## Bulk modulus, elastic constant C33 and heat capacity at 300 K calculated for crystals that contain oxygen

Listed below are 8 crystals that contain oxygen together with their bulk modulus, elastic constant C33 and heat capacity at 300 K. These quantities were computed at the PBEsol level, and VASP 6.6.1 was used for all calculations.

```
crystal,bulk modulus (GPa),C33 (GPa),isobaric heat capacity at 300 K (J/(K·mol of atoms))
Ba2CaWO6 (I4/m),123.37,241.36,21
InAgO2 (R-3m),123.68,316.98,21
BiVO4 (I4_1/a),138.41,183.55,20
SrMoO4 (I4_1/a),72.00,104.34,19
CaWO4 (I4_1/amd),78.91,147.65,19
HfO2 (rutile),229.11,491.62,19
NaCNO (R3m),27.06,94.13,19
AlGa3O6 (R3),224.65,366.92,18
```

On the whole, crystals with a higher bulk modulus are found to have a higher elastic constant C33. An exception is found for BiVO4 and Ba2CaWO6. The bulk modulus of BiVO4 is higher (138.41 GPa against 123.37 GPa), yet its elastic constant C33 is lower (183.55 GPa against 241.36 GPa). The bulk modulus ranges from 27.06 GPa for NaCNO to 229.11 GPa for HfO2.